Minimum direct gap, ionisation energy and electron affinity of films that contain oxygen

We calculated the minimum direct gap, ionisation energy and electron affinity of 14 films that contain oxygen with LDA, using Quantum ESPRESSO. The table collects the results. Structure relaxation was done separately, with r2SCAN.

| crystal | crystal structure | film | minimum direct gap (eV) | ionisation energy (eV) | electron affinity (eV) |
|---|---|---|---|---|---|
| TaAlO4(001) | P2/c | 7.3 Å | 2.9 | 6.94 | 4.012 |
| LaSO(110) | Cmce | 10.7 Å | 1.9 | 3.90 | 2.165 |
| KBrO3(11-20) | R3m | 17.8 Å | 3.9 | 6.69 | 2.793 |
| Y2O3(0001) | P-3m1 | 17.4 Å | 4.1 | 6.65 | 2.531 |
| CaSO4(001) | Cmcm | 10.5 Å | 6.1 | 7.38 | 1.895 |
| Cs2O(11-20) | R-3m | 10.3 Å | 0.8 | 2.57 | 1.836 |
| ScOF(010) | P2_1/c | 7.7 Å | 2.8 | 4.21 | 1.437 |
| TaNO(001) | P2_1/c | 10.3 Å | 1.8 | 7.25 | 5.448 |
| SnSiO4(010) | P2_12_12 | 4.9 Å | 2.9 | 8.36 | 5.422 |
| SiO2(110) | C222_1 | 4.4 Å | 5.5 | 8.64 | 3.108 |
| MgScGaO4(11-20) | R3m | 6.6 Å | 3.2 | 6.19 | 2.996 |
| V2O5(100) | Pmmn | 3.5 Å | 2.5 | 7.99 | 5.569 |
| MgO(10-10) | wurtzite | 8.6 Å | 3.0 | 5.77 | 2.896 |
| CsClO3(11-20) | R3m | 12.7 Å | 5.2 | 6.60 | 1.359 |

The electron affinity ranges from 1.359 eV for CsClO3(11-20) up to 5.569 eV for V2O5(100). Crystals with a higher ionisation energy mostly have a larger electron affinity too. CaSO4(001) and MgScGaO4(11-20) go against this. CaSO4(001) has the higher ionisation energy, 7.38 eV to 6.19 eV, while its electron affinity of 1.895 eV is smaller than the 2.996 eV of MgScGaO4(11-20). CaSO4(001) and TaNO(001) have nearly the same ionisation energy, 7.38 eV and 7.25 eV, but clearly different electron affinities: 1.895 eV against 5.448 eV.